# Crystals of space group Pmm2, with computed mean nearest-neighbour distances

The table below lists the mean nearest-neighbour distances of 8 crystals of space group Pmm2, as calculated with PBEsol in GPAW 26.7.0. No calculation is needed for the mean atomic mass, which is determined by the formula of each crystal.

```
crystal       mean atomic mass (u)  mean nearest-neighbour distance (Å)
HfTi2GeO8                       40                                1.939
Ba2LaTlCu2O7                    66                                2.166
Ti2SiC                          34                                2.263
Mg3ZnSeS3                       39                                2.408
Al4As3P                         45                                2.419
RbYSeO                          67                                2.462
Nb3Al2Mo3                       78                                2.572
Ag3Sb                          111                                2.900
```

On the whole, a higher mean atomic mass is accompanied by a larger mean nearest-neighbour distance, though some exceptions occur. Exceptions do occur. For HfTi2GeO8, a mean atomic mass of 40 u is found together with a mean nearest-neighbour distance of 1.939 Å, and for Ti2SiC, a mean atomic mass of 34 u together with a mean nearest-neighbour distance of 2.263 Å. Thus HfTi2GeO8 has the higher mean atomic mass, but its mean nearest-neighbour distance is smaller. Another case of this kind is found when Ba2LaTlCu2O7 is compared with Mg3ZnSeS3. The higher mean atomic mass belongs to Ba2LaTlCu2O7 (66 u versus 39 u), but a mean nearest-neighbour distance of 2.166 Å is obtained for it, which is smaller than the 2.408 Å of Mg3ZnSeS3. At one end of the range lies Ag3Sb, whose mean nearest-neighbour distance of 2.900 Å is the largest in the table. At the other end lies HfTi2GeO8, with 1.939 Å.